**Electron affinity, band gap and ionisation energy of sheets that contain bromine from calculation**

The table lists the electron affinity, band gap and ionisation energy of 7 sheets that contain bromine, calculated with r2SCAN+rVV10 in VASP. All structures used here were relaxed beforehand with rev-vdW-DF2.

| crystal | form | electron affinity (eV) | band gap (eV) | ionisation energy (eV) |
|---|---|---|---|---|
| PbBr2 | single layer | 4.1 | 3.2 | 7.35 |
| PbBrF | 2 layers | 4.2 | 3.2 | 7.41 |
| Ge2BrN | 2 layers | 4.4 | 1.0 | 5.41 |
| Sn2AsBr | 2 layers | 4.7 | 0.6 | 5.26 |
| CrBrO | 2 layers | 4.8 | 1.2 | 5.97 |
| CrBr3 | single layer | 4.8 | 2.2 | 6.97 |
| Ni2BrCl3 | 2 layers | 5.0 | 1.9 | 6.89 |

Where the band gap is larger, the ionisation energy is usually higher too.